# Table of band gaps for crystals that contain tungsten

We calculated the band gaps of 10 crystals that contain tungsten. The method was LAK, and the program was VASP 6.6.1. The results are in the table. The crystal structures had been relaxed with r2SCAN+rVV10 before these calculations. The mean atomic mass in the table followed directly from each formula.

| crystal | structure | mean atomic mass (u) | band gap (eV) |
|---|---|---|---|
| W2TeSe3 | P3m1 | 122.0 | 0.98 |
| W3Te4S2 | P1 | 125.1 | 1.07 |
| WS2 | R3m | 82.7 | 1.25 |
| ReW2MoSe8 | Pmm2 | 106.8 | 0.00 |
| WTe2 | R3m | 146.3 | 1.16 |
| W3Te2S4 | P1 | 103.9 | 1.11 |
| VWSe2S2 | P3m1 | 76.1 | 0.00 |
| NbWTe2S2 | P-6m2 | 99.3 | 0.00 |
| Re2W2Te7Se | P3m1 | 142.7 | 0.00 |
| NbW3Se8 | P-6m2 | 106.3 | 0.00 |

Among the crystals that contain selenium, 5 in all, the band gap averaged 0.20 eV. The remaining crystals averaged 0.92 eV. Band gap and mean atomic mass showed no clear relation in this table.

Whether each crystal can be made was not settled by these calculations. Some are paper crystals only.